### Results for crystals that contain caesium: elastic constant C11 and shear modulus

The values of elastic constant C11 and shear modulus shown here for 13 crystals that contain caesium were obtained from calculations with PBE, run in VASP.

| crystal | C11 (GPa) | shear modulus (GPa) |
|---|---|---|
| CsCdF3 (cubic perovskite) | 94.0 | 24.0 |
| CsRbF2 (P4/mmm) | 37.0 | 11.1 |
| CsHgCl3 (cubic perovskite) | 44.6 | 10.4 |
| Cs2TiF6 (P-3m1) | 38.5 | 8.0 |
| CsRbCl2 (P4/mmm) | 35.7 | 7.6 |
| Cs2S (antifluorite) | 25.3 | 5.6 |
| CsRbPtBr3Cl3 (R3m) | 16.4 | 5.0 |
| Cs2IF (P4/mbm) | 16.8 | 4.9 |
| Cs2IF (R-3m) | 15.0 | 4.3 |
| Cs2CrAgCl6 (P-3m1) | 19.7 | 4.2 |
| Cs2PbCl6 (Fm-3m) | 12.4 | 4.1 |
| Cs2TeI6 (Fm-3m) | 10.7 | 3.7 |
| Cs2Rb2PI (R-3m) | 13.2 | 3.3 |

Crystals with a higher shear modulus tend to have a higher elastic constant C11 as well, though not in every case. The tendency does not hold for CsRbPtBr3Cl3 and Cs2CrAgCl6. Although the shear modulus of CsRbPtBr3Cl3 is higher (5.0 GPa compared with 4.2 GPa), its elastic constant C11 of 16.4 GPa is lower than the 19.7 GPa of Cs2CrAgCl6. Among the 5 crystals that contain fluorine, the shear modulus averages 10.5 GPa. For the remaining crystals, the average is 5.5 GPa. The shear modulus ranges from 3.3 GPa for Cs2Rb2PI to 24.0 GPa for CsCdF3. The calculations describe the crystals as given, but they cannot show whether each one can be made, and some have so far existed only on paper.